**On the effective electron mass, effective hole mass, minimum direct gap and mean nearest-neighbour distance of crystals that contain scandium**

Collected below are the effective electron mass, effective hole mass, minimum direct gap and mean nearest-neighbour distance of 10 crystals that contain scandium, obtained from PBE calculations carried out with VASP 6.6.1.

| crystal | structure | electron mass (mₑ) | hole mass (mₑ) | minimum direct gap (eV) | mean nearest-neighbour distance (Å) |
|---|---|---|---|---|---|
| ScInSe3 | R-3c | 0.45 | 0.33 | 1.1 | 2.600 |
| ScInPN | P3m1 | 0.93 | 0.33 | 1.0 | 2.282 |
| Sc4In3N7 | C2/m | 0.90 | 0.47 | 1.7 | 2.248 |
| YSc2AlN4 | P2/m | 0.22 | 0.32 | 0.3 | 2.229 |
| Sc2O3 | Pnma | 0.94 | 1.02 | 2.0 | 2.132 |
| ScAlIn2N4 | P4mm | 0.13 | 0.67 | 0.8 | 2.130 |
| Sc2GaInO6 | P-3m1 | 0.29 | 0.67 | 2.0 | 2.086 |
| ScAlIn2N4 | Pm | 0.19 | 0.47 | 1.2 | 2.024 |
| Sc4Ga3BN8 | Pm | 0.33 | 1.27 | 2.3 | 1.910 |
| ScIn2BN4 | Pm | 0.19 | 0.83 | 0.9 | 1.863 |

Of the crystals listed, ScInSe3 has the largest mean nearest-neighbour distance, at 2.600 Å, and ScIn2BN4 the smallest, at 1.863 Å. Where the effective hole mass is larger, the mean nearest-neighbour distance is usually smaller. Counter to this trend, the effective hole mass of Sc2O3 (1.02 mₑ) is larger than that of ScAlIn2N4 (Pm) (0.47 mₑ), and yet the mean nearest-neighbour distance of Sc2O3 (2.132 Å) is larger than that of ScAlIn2N4 (Pm) (2.024 Å).